Listed below are 13 crystals that contain mercury with their volume per atom and formation energy. These are calculated values, obtained with LDA in VASP 6.6.1.

```
crystal       structure  volume per atom (Å³)  formation energy (eV/atom)
CdHgC2N4           R-3m                  13.0                        0.15
ZnHg             P4/mmm                  18.0                        0.10
Al3Hg5               C2                  20.9                        0.07
ZnHg3Pt3Sn         Pmm2                  17.6                       −0.07
Au2HgSn           P-6m2                  21.7                       −0.10
Hg2TeS             P3m1                  29.1                       −0.15
ZnHgPt2Si4        P-3m1                  17.3                       −0.19
RbHg2AsSe         I-4m2                  32.3                       −0.29
CdHg2Se3           C222                  27.9                       −0.30
ZnHg3Se2S2         P3m1                  24.8                       −0.31
Cd6Hg2Te6SeS        R3m                  31.3                       −0.33
HgPbS2             R-3m                  22.3                       −0.37
Cd3HgTe2Se2        P3m1                  30.3                       −0.37
```

At 32.3 Å³, the volume per atom of RbHg2AsSe is the largest in the table. That of CdHgC2N4, at 13.0 Å³, is the smallest. Crystals with a higher formation energy tend, on the whole, to have a smaller volume per atom. For RbHg2AsSe and HgPbS2 the tendency is reversed. The formation energy is −0.29 eV/atom for RbHg2AsSe and −0.37 eV/atom for HgPbS2, while the volume per atom is 32.3 Å³ and 22.3 Å³, so that the volume per atom of RbHg2AsSe is larger despite its higher formation energy.